# Calculated minimum direct gap, electron affinity and ionisation energy for films that contain oxygen

The table below lists the minimum direct gap, electron affinity and ionisation energy of 9 films that contain oxygen, all calculated with LDA in GPAW 26.7.0. The crystal structures themselves had been relaxed beforehand with a different method, PBEsol.

| crystal | crystal structure | film | minimum direct gap (eV) | electron affinity (eV) | ionisation energy (eV) |
|---|---|---|---|---|---|
| NaHO(010) | P2_1/m | 6.7 Å | 2.761 | 1.754 | 4.40 |
| Li4TaAlO6(010) | Amm2 | 15.5 Å | 3.407 | 2.289 | 5.37 |
| Zn2SeO(110) | – | 8 Å, O at the surface | 0.461 | 5.315 | 5.78 |
| ZrHfO4(010) | P2_1/m | 3.6 Å | 3.561 | 3.096 | 6.59 |
| LiAlO2(001) | P4_12_12 | 9.4 Å | 3.798 | 2.834 | 6.63 |
| Ta2O5(110) | Cmmm | 11.1 Å | 2.776 | 4.498 | 6.83 |
| Li2NbBiO6(11-20) | R-3 | 5.2 Å | 1.136 | 5.883 | 6.99 |
| SiGeO4(100) | Pmn2_1 | 8.3 Å | 1.082 | 6.085 | 7.17 |
| Ga2O3(100) | C2/m | 6.0 Å | 2.186 | 5.240 | 7.41 |

The ionisation energy and the electron affinity mostly move together in this table, with a higher ionisation energy usually meaning a larger electron affinity. An example that does not fit is LiAlO2(001), whose ionisation energy of 6.63 eV is higher than the 5.78 eV of Zn2SeO(110), while its electron affinity, at 2.834 eV, is smaller than the 5.315 eV of Zn2SeO(110).